Calculated values, rev-vdW-DF2 in VASP 6.6.1: mean nearest-neighbour distance and density for 10 crystals of four elements, one row per crystal. The mean atomic mass is fixed by the formula, so it is not part of the calculated results.

| crystal | structure | mean nearest-neighbour distance (Å) | density (g/cm³) | mean atomic mass (u) |
|---|---|---|---|---|
| Ge4AsS2Cl | Pm | 2.451 | 4.33 | 58.1 |
| TiTaNbC3 | P3m1 | 2.204 | 9.10 | 59.6 |
| Hf2Si4Ge3C3 | P3m1 | 2.122 | 6.20 | 60.3 |
| Ti2PtSe4S2 | P3m1 | 2.494 | 6.00 | 74.5 |
| CuBiSCl2 | Cmcm | 2.561 | 5.76 | 75.1 |
| Cd8TeSe5S2 | Pm | 2.745 | 6.64 | 92.9 |
| VW2MoSe8 | P2/m | 2.530 | 7.80 | 95.5 |
| Au3AsSeS2 | Cm | 2.364 | 8.51 | 115.6 |
| LiAgReI6 | R3 | 2.790 | 6.03 | 118.0 |
| HgPbSb2Te5 | P3m1 | 3.089 | 7.44 | 143.3 |

I get the smallest mean nearest-neighbour distance for Hf2Si4Ge3C3 (2.122 Å) and the largest mean nearest-neighbour distance for HgPbSb2Te5 (3.089 Å). Where the mean nearest-neighbour distance is larger, the mean atomic mass is usually higher too. The rule is not strict. One exception is CuBiSCl2: its mean nearest-neighbour distance is larger than that of Au3AsSeS2 (2.561 Å against 2.364 Å), yet its mean atomic mass is lower (75.1 u against 115.6 u).